We calculated the work function, surface energy and mean nearest-neighbour distance of 7 films with (111) faces with PBE in CP2K 2026.2, and the table collects the results.

| crystal | crystal structure | film | work function (eV) | surface energy (J/m²) | mean nearest-neighbour distance (Å) |
|---|---|---|---|---|---|
| Pd3Sn(111) | Cu3Au type | 9.3 Å | 4.7 | 1.1 | 2.8411 |
| Cs2WCl6(111) | Fm-3m | 18.3 Å | 3.8 | 0.1 | 2.6862 |
| Rh(111) | fcc | 6.6 Å | 4.8 | 2.0 | 2.6702 |
| Ru(111) | fcc | 6.5 Å | 5.1 | 2.2 | 2.6373 |
| LiZn(111) | Fd-3m | 14.0 Å | 4.0 | 1.3 | 2.6175 |
| K2WCl6(111) | Fm-3m | 11.5 Å | 4.1 | 0.1 | 2.6094 |
| NiSi2(111) | fluorite | 6.2 Å | 4.5 | 1.1 | 2.3313 |

The work function ranges from 3.8 eV for Cs2WCl6(111) to 5.1 eV for Ru(111). Crystals with a higher surface energy mostly have a larger work function as well. LiZn(111) and Pd3Sn(111) go against this tendency: LiZn(111) has the higher surface energy (1.3 J/m² against 1.1 J/m²), yet its work function, 4.0 eV, is smaller than that of Pd3Sn(111), 4.7 eV.